Table of band gap, electron affinity and ionisation energy for sheets that contain aluminium

The band gap, electron affinity and ionisation energy shown for these 9 sheets that contain aluminium come from LDA calculations run in GPAW 26.7.0. The geometries used here had been relaxed with PBEsol.

```
crystal	band gap (eV)	electron affinity (eV)	ionisation energy (eV)
AlBN2	4.1	1.585	5.7
AlN	3.6	1.986	5.6
AlP	2.2	3.225	5.5
AlBP2	1.7	3.640	5.3
Al4PN3	1.7	3.317	5.0
AlBAs2	1.4	3.805	5.2
Al4P3N	1.1	4.205	5.3
Al2PN	1.0	3.829	4.8
AlBSb2	0.6	4.267	4.9
```

AlBN2 has the largest band gap in the table (4.1 eV). The smallest belongs to AlBSb2 (0.6 eV). As a rule, the band gap is smaller where the electron affinity is larger, with some exceptions. One exception is Al4P3N. It has a larger electron affinity than Al2PN, 4.205 eV against 3.829 eV, but a larger band gap, 1.1 eV against 1.0 eV.